Worked example: the density of states near the Fermi level and Fermi velocity of crystals that contain molybdenum

The following table gives calculated values for the density of states near the Fermi level and Fermi velocity of 10 crystals that contain molybdenum. The calculations were carried out in FLEUR with PBE. It should be mentioned that the crystal structures were taken from an earlier relaxation with PBEsol. Unlike the other columns, the mean atomic mass does not come from the calculations but from the formula of each crystal.

```
crystal	structure	DOS within 0.2 eV of the Fermi level (states/eV per atom)	mean atomic mass (u)	mean Fermi velocity (×10⁵ m/s)
NbMo	CsCl type	0.6	94.4	8.6
TaMo3	Immm	0.5	117.2	7.6
IrMo	Pmma	0.7	144.1	5.8
TiMo3	R-3m	0.8	83.9	5.4
PtIrWMo	Pmm2	0.5	166.8	5.3
TiMo2	Fmmm	1.0	79.9	4.7
TiNbMo2	P2/m	1.1	83.2	4.0
MoC	NiAs type	0.4	54.0	3.8
HfMoC2	P-3m1	0.4	74.6	3.4
VMoSiC	P3m1	0.8	46.7	2.5
```

The table suggests a connection between Fermi velocity and mean atomic mass. Crystals with a higher Fermi velocity usually show a higher mean atomic mass as well. Not every crystal fits this picture. For NbMo the Fermi velocity is 8.6 ×10⁵ m/s, which is higher than the 5.3 ×10⁵ m/s of PtIrWMo, but for PtIrWMo the mean atomic mass is 166.8 u, and that of NbMo, 94.4 u, is lower.